The table below lists the band gap, ionisation energy and electron affinity of 12 films with (110) faces, all calculated with rSCAN in VASP 6.6.1. Keep in mind that the geometries were taken from a PBE relaxation done beforehand.

| crystal | crystal structure | film | band gap (eV) | ionisation energy (eV) | electron affinity (eV) |
|---|---|---|---|---|---|
| Al5As3P2(110) | – | 10 Å, P at the surface | 1.12 | 5.7 | 4.60 |
| CdS(110) | zinc blende | 16.8 Å | 1.75 | 6.3 | 4.58 |
| AgGaS2(110) | I-42d | 4.1 Å | 2.76 | 6.6 | 3.87 |
| PbSe(110) | rock salt | 17.6 Å | 1.05 | 4.9 | 3.84 |
| SiGe(110) | zinc blende | 21.8 Å, H-capped | 1.01 | 4.6 | 3.62 |
| BeSiN2(110) | I-42d | 7.2 Å | 2.79 | 6.4 | 3.58 |
| PbS(110) | rock salt | 12.7 Å | 1.42 | 4.8 | 3.40 |
| MgTe(110) | zinc blende | 16.1 Å | 2.93 | 6.2 | 3.23 |
| Ba2Te3(110) | I4_1md | 4.7 Å | 1.54 | 4.5 | 2.96 |
| Na2BrF(110) | P4/mmm | 14.0 Å | 5.12 | 6.9 | 1.75 |
| C(110) | diamond | 12.6 Å, H-capped | 2.44 | 3.1 | 0.68 |
| LiBO2(110) | I-42d | 8.9 Å | 6.26 | 6.9 | 0.66 |

The largest band gap belongs to LiBO2(110), with 6.26 eV, and the smallest band gap to SiGe(110), with 1.01 eV. On the whole, the ionisation energy goes up as the band gap goes up. Expect some exceptions. Take C(110) (band gap 2.44 eV, ionisation energy 3.1 eV) and Al5As3P2(110) (band gap 1.12 eV, ionisation energy 5.7 eV). The first has the larger band gap, but its ionisation energy is lower, which goes against the trend.